Listed below are 7 crystals of space group Imm2 that contain arsenic together with their band gap and formation energy, as calculated in GPAW at the PBEsol level.

| crystal | band gap (eV) | formation energy (eV/atom) |
|---|---|---|
| Ga3Bi2As | 0.00 | -0.0573 |
| Ga3Sb2As | 0.00 | -0.1737 |
| In3Sb2As | 0.00 | -0.1119 |
| GaB2Sb2As | 0.28 | 0.1709 |
| Al2Ga3Sb3As2 | 0.31 | -0.1921 |
| Al4BAs5 | 0.75 | -0.2548 |
| Al3Sb2As | 0.98 | -0.2088 |

The 3 crystals that contain aluminium have a mean band gap of 0.68 eV, the others a mean of 0.07 eV. The band gap and the formation energy tend to move in opposite directions: a larger band gap mostly goes with a lower formation energy. The trend does not hold for GaB2Sb2As and Ga3Sb2As. Although the band gap of GaB2Sb2As is larger (0.28 eV against 0.00 eV), its formation energy of 0.1709 eV/atom is higher than the -0.1737 eV/atom of Ga3Sb2As.